**Computed volume per atom, minimum optical phonon frequency, transverse speed of sound and bulk modulus of crystals that contain magnesium**

Each row of the table is one of 8 crystals that contain magnesium. The columns hold volume per atom, minimum optical phonon frequency, transverse speed of sound and bulk modulus, and these were computed in UPET with PET-MAD-S 1.6.

```
crystal            volume per atom (Å³)  min. optical phonon at Γ (cm⁻¹)  transverse speed of sound (km/s)  bulk modulus (GPa)
MgZnSe2 (P3m1)                     24.5                             56.4                             2.271               52.74
Cs2Mg2SbP (P4mm)                   32.4                             55.0                             2.017               20.66
LuMg (WC type)                     26.1                            106.7                             1.499               41.09
BaMgI2F2 (Cm)                      27.5                             35.0                             1.551               28.41
MgCu7Se2S6 (P3m1)                  18.5                             22.6                             2.026               82.66
Mg2Pb (CdI2 type)                  25.0                             63.1                             1.652               38.51
CaMgHN (I-4m2)                     13.2                            135.3                             4.681               72.11
MgGeN2 (R3m)                       11.9                            172.0                             4.347              136.72
```

Most crystals with a larger volume per atom have a lower transverse speed of sound. This is a tendency, not a strict rule. Cs2Mg2SbP and LuMg go against this tendency. Cs2Mg2SbP has the larger volume per atom of the two (32.4 Å³ and 26.1 Å³), but its transverse speed of sound of 2.017 km/s is higher than that of LuMg, which is 1.499 km/s. The transverse speed of sound is highest for CaMgHN (4.681 km/s) and lowest for LuMg (1.499 km/s).